Calculations with revPBE+D4 in the unnamed plane-wave code were carried out for 14 crystals that contain oxygen, and the resulting density and volume per atom are tabulated below. No calculation is needed for the mean atomic mass, which is determined by the formula of each crystal.

| crystal | density (g/cm³) | mean atomic mass (u) | volume per atom (Å³) |
|---|---|---|---|
| ZnO (wurtzite) | 5.63 | 40.7 | 12.0 |
| NiO (rock salt) | 6.75 | 37.3 | 9.2 |
| CeO2 (fluorite) | 7.14 | 57.4 | 13.3 |
| BaTiO3 (P4mm) | 5.91 | 46.6 | 13.1 |
| KTaO3 (cubic perovskite) | 6.86 | 53.6 | 13.0 |
| LiO (CsCl type) | 2.48 | 11.5 | 7.7 |
| HfO2 (P2_1/c) | 10.03 | 70.2 | 11.6 |
| MgO (rock salt) | 3.55 | 20.2 | 9.4 |
| HfSiO4 (I4_1/amd) | 6.88 | 45.1 | 10.9 |
| HfO2 (Pca2_1) | 10.38 | 70.2 | 11.2 |
| BaZrO3 (cubic perovskite) | 6.14 | 55.3 | 15.0 |
| PbO2 (fluorite) | 10.24 | 79.7 | 12.9 |
| SnO2 (fluorite) | 7.52 | 50.2 | 11.1 |
| CoO (rock salt) | 6.58 | 37.5 | 9.4 |

A tendency can be seen in the table: where the mean atomic mass is higher, the density is usually higher too. An exception to this is found in BaZrO3 and HfSiO4. The mean atomic mass of BaZrO3 is higher (55.3 u against 45.1 u), yet its density is lower, at 6.14 g/cm³ compared with 6.88 g/cm³. Although the atoms of BaZrO3 are heavier, BaZrO3 is the less dense of the two. This is explained by the volume per atom: 15.0 Å³ for BaZrO3 against 10.9 Å³ for HfSiO4. Since density is mean atomic mass divided by volume per atom, the larger volume more than makes up for the heavier atoms. The same is observed for BaTiO3 relative to NiO: with 46.6 u against 37.3 u, the mean atomic mass of BaTiO3 is higher, and yet its density is lower, at 5.91 g/cm³ compared with 6.75 g/cm³. That BaTiO3 is less dense than NiO follows from the volumes per atom, 13.1 Å³ and 9.2 Å³. The larger volume of BaTiO3 outweighs the effect of its heavier atoms. Of the crystals listed, HfO2 (Pca2_1) has the highest density (10.38 g/cm³), while LiO has the lowest density (2.48 g/cm³).